# Calculated net spin moments per atom of crystals that contain chromium

For 16 crystals that contain chromium, net spin moments per atom were computed with GPAW 26.7.0 at the LDA level and are collected below. Crystal structures were relaxed beforehand with rev-vdW-DF2. Mean atomic masses follow directly from the chemical formulae and were not computed.

```
crystal,structure,mean atomic mass (u),net moment per atom (μB)
CrCoS2Br2,Pmm2,55.8,0.49
VCrAs2Cl2,P-6m2,53.9,0.07
TiCrCl6,C2,39.1,0.50
MnCrP2S6,C2,36.1,0.70
CrPSe4,C2/m,66.5,0.49
CrPt3Se8,P2/m,105.8,0.22
CrBr3,R-3,72.9,0.75
CrCl3,R-3,39.6,0.75
Cr4S3Br4O,Pmm2,53.3,1.00
CrSiTe3,R-3,92.6,0.60
CrGeTe3,R-3,101.5,0.60
Cr4S3I4O,Pmm2,69.0,1.00
CrFeBr3F3,R3,50.6,0.25
CrCuP2S6,C2,37.0,0.30
CrPCl,P3m1,39.5,0.67
CrSBr,Pmmn,54.7,1.00
```

No clear relation between net spin moment per atom and mean atomic mass is apparent in this table.